**Calculated volume per atom, density, density of states near the Fermi level and lattice parameter c for crystals with the hcp structure**

I calculated the volume per atom, density, density of states near the Fermi level and lattice parameter c of 6 crystals with the hcp structure with rev-vdW-DF2, using VASP, and collected the results in the following table.

| crystal | volume per atom (Å³) | density (g/cm³) | DOS within 0.2 eV of the Fermi level (states/eV per atom) | c (Å) |
|---|---|---|---|---|
| Rh | 13.841 | 12.3 | 1.7 | 4.3595 |
| Pt | 15.510 | 20.9 | 1.9 | 4.7458 |
| Mg | 22.640 | 1.8 | 0.4 | 5.1629 |
| Ag | 17.251 | 10.4 | 0.3 | 4.7465 |
| Be | 7.936 | 1.9 | 0.1 | 3.5564 |
| Pb | 30.829 | 11.2 | 0.6 | 5.8961 |

Crystals with a higher density tended to have a higher density of states near the Fermi level as well. Ag and Mg went against this. With 10.4 g/cm³, Ag had a higher density than Mg, which had 1.8 g/cm³. Even so, the density of states near the Fermi level of Ag, 0.3 states/eV per atom, was lower than that of Mg, 0.4 states/eV per atom. The highest density of states near the Fermi level in the table was found for Pt, at 1.9 states/eV per atom, while the lowest density of states near the Fermi level was that of Be, at 0.1 states/eV per atom.